Films that contain gold: density of states near the Fermi level, surface energy and mean nearest-neighbour distance

The data set covers 6 films that contain gold. For each of them the table gives the density of states near the Fermi level, surface energy and mean nearest-neighbour distance, calculated with PBE in Quantum ESPRESSO 7.5.

\begin{tabular}{lrrrrr}
\hline
crystal & crystal structure & film & DOS within 0.2 eV of the Fermi level (states/eV per atom) & surface energy (J/m²) & mean nearest-neighbour distance (Å) \\
\hline
CuAuSnBi(11-20) & P3m1 & 4.4 Å & 0.36 & 0.46 & 2.619 \\
AgAu(11-20) & WC type & 8.7 Å & 0.36 & 0.91 & 2.820 \\
Au3Bi(100) & Pmmn & 7.0 Å & 0.44 & 0.69 & 2.832 \\
AuPdSn2(11-20) & P-3m1 & 6.3 Å & 0.46 & 0.75 & 2.730 \\
ScAuGe(11-20) & P6\_3mc & 6.5 Å & 0.50 & 1.26 & 2.682 \\
CoAuSi4(11-20) & R-3m & 3.9 Å & 0.50 & 1.09 & 2.290 \\
\hline
\end{tabular}

Most crystals with a higher surface energy also come out with a higher density of states near the Fermi level. Compare AgAu(11-20) with Au3Bi(100). With 0.91 J/m² against 0.69 J/m², AgAu(11-20) has a higher surface energy, yet its density of states near the Fermi level of 0.36 states/eV per atom is lower than the 0.44 states/eV per atom of Au3Bi(100).